Here we collect 10 crystals that contain nickel and list their volume per atom and transverse speed of sound. All values were calculated with EAM, using LAMMPS 22 Jul 2025.

\begin{tabular}{lrrr}
\hline
crystal & structure & volume per atom (Å³) & transverse speed of sound (km/s) \\
\hline
NiCu7Ag2Pt2 & Pmmm & 12.94 & 1.67 \\
NiCu7Ag2Pt2 & Pmm2 & 12.90 & 1.77 \\
Ta8Co3Ni & P422 & 15.66 & 1.82 \\
Fe2NiPd & P3m1 & 12.51 & 2.12 \\
FeNi2Pt & Imma & 11.64 & 2.13 \\
Co4NiCu2Pt & P2/m & 11.55 & 2.31 \\
Fe4Ni3 & R-3m & 11.34 & 2.35 \\
Fe2Ni5Pt & Pmmm & 11.29 & 2.39 \\
CoNi2Pd & C2/m & 12.13 & 2.43 \\
Co3NiCu4 & C2 & 11.41 & 2.70 \\
\hline
\end{tabular}

Here volume per atom and transverse speed of sound tend to go in opposite directions: where the volume per atom is larger, the transverse speed of sound is mostly lower. A counterexample is CoNi2Pd, which has a larger volume per atom than Co4NiCu2Pt (12.13 Å³ against 11.55 Å³) and still a transverse speed of sound that is higher (2.43 km/s against 2.31 km/s). Of all the crystals listed, Co3NiCu4 has the highest transverse speed of sound (2.70 km/s) and NiCu7Ag2Pt2 (Pmmm) the lowest (1.67 km/s).